The following table reports calculated volume per atom and band gap for 12 crystals that contain yttrium. The calculations were made with PBEsol, and the unnamed code was used throughout. It should be understood that the mean atomic mass follows from the formula and is not a calculated result.

```
crystal         structure  volume per atom (Å³)  band gap (eV)  mean atomic mass (u)
Y3Pt4                 R-3                  19.9           0.00                 149.6
YPtSn        half-Heusler                  23.6           0.00                 134.2
YCdPt2P            P4/nmm                  19.0           0.00                 124.5
YGa3Pt              I-4m2                  17.8           0.00                  98.6
RbYSeO               Pmm2                  29.5           0.77                  67.3
La2LuYO6               Pm                  14.4           3.89                  63.8
Ba2YSbO6            Fm-3m                  14.8           3.96                  58.1
Y2InN3             P4/mmm                  13.8           0.22                  55.8
YCu2Si2            I4/mmm                  15.3           0.00                  54.4
Y4SO5            P2_12_12                  15.3           2.97                  46.8
YScAl2In2N6            Pm                  11.2           1.57                  41.8
YSc3AlN5             I4mm                  11.4           0.00                  32.1
```

The largest volume per atom in the table belongs to RbYSeO (29.5 Å³). The smallest is that of YScAl2In2N6 (11.2 Å³). As a rule, the mean atomic mass and the volume per atom rise together in this table, although individual crystals may depart from this. Compare La2LuYO6 and YCu2Si2: the mean atomic mass is higher for La2LuYO6 (63.8 u against 54.4 u), whereas the volume per atom of La2LuYO6 is smaller (14.4 Å³ against 15.3 Å³). This does not follow the tendency. An additional case of this kind is given by Y3Pt4 and RbYSeO, for which the higher mean atomic mass belongs to Y3Pt4 (149.6 u, compared with 67.3 u for RbYSeO), whereas the volume per atom of Y3Pt4 is smaller (19.9 Å³, compared with 29.5 Å³). Taking separately the 3 crystals that contain nitrogen, one obtains a mean volume per atom of 12.1 Å³. The remaining crystals give 18.8 Å³. It should be borne in mind that such calculations do not establish whether all these crystals can be made. Some of them are purely hypothetical.